## Crystals of space group R3m that contain nitrogen: elastic constant C33, formation energy and bulk modulus

For 10 crystals of space group R3m that contain nitrogen, the elastic constant C33, formation energy and bulk modulus were calculated at the SevenNet-0 level using SevenNet. The results are collected in the following table.

| crystal | C33 (GPa) | formation energy (eV/atom) | bulk modulus (GPa) |
|---|---|---|---|
| Al5AsP2N2 | 236 | -0.60 | 93.52 |
| GaIn6N7 | 223 | 0.00 | 117.66 |
| ZnGeN2 | 296 | -0.08 | 155.79 |
| GeSn2N4 | 297 | 0.14 | 160.50 |
| ZrHf2CN | 252 | -1.14 | 178.98 |
| Sc3GaInN5 | 324 | -1.11 | 187.79 |
| HfTi3NbN5 | 330 | -1.62 | 263.65 |
| ZrHf2TiN4 | 345 | -1.76 | 271.75 |
| Hf2Ti2TaN5 | 354 | -1.62 | 283.09 |
| TiNb3CN3 | 340 | -1.04 | 284.04 |

The formation energy ranges from -1.76 eV/atom for ZrHf2TiN4 to 0.14 eV/atom for GeSn2N4. In general, the higher the formation energy, the lower the elastic constant C33, although the trend is not strict. The trend does not hold for every pair. GeSn2N4 has the higher formation energy (0.14 eV/atom against -0.60 eV/atom), yet its elastic constant C33 is higher than that of Al5AsP2N2 (297 GPa against 236 GPa). Averaged over the 4 crystals that contain hafnium, the formation energy is -1.54 eV/atom, compared with -0.45 eV/atom for the remaining crystals.